Calculated mean nearest-neighbour distances of crystals of space group Pbam

The table below lists the mean nearest-neighbour distances of 7 crystals of space group Pbam, calculated with PET-OMat-S in UPET. The mean atomic mass is taken from the formula of each crystal, not from the calculations.

```
crystal  mean nearest-neighbour distance (Å)  mean atomic mass (u)
In3Pd5                                  2.77                109.57
Al3Pt5                                  2.60                132.04
Ga3Pd5                                  2.57                 92.66
Al3Pd5                                  2.56                 76.63
Ru5Si3                                  2.44                 73.70
Nb2O5                                   1.87                 37.97
Ta2O5                                   1.87                 63.13
```

- Moving one element down its group gives the series Al3Pd5 2.56 Å, Ga3Pd5 2.57 Å, In3Pd5 2.77 Å, and along it the mean nearest-neighbour distance grows with each step.
- Crystals with a larger mean nearest-neighbour distance mostly also have a higher mean atomic mass.
- Not every pair follows the pattern. For In3Pd5 and Al3Pt5, the mean nearest-neighbour distances are 2.77 Å and 2.60 Å, so In3Pd5 has the larger mean nearest-neighbour distance, yet the mean atomic masses are 109.57 u and 132.04 u, and the mean atomic mass of In3Pd5 is the lower one.
- Although their mean nearest-neighbour distances are close (2.60 Å for Al3Pt5, 2.57 Å for Ga3Pd5), the mean atomic masses of Al3Pt5 and Ga3Pd5 differ clearly: 132.04 u against 92.66 u.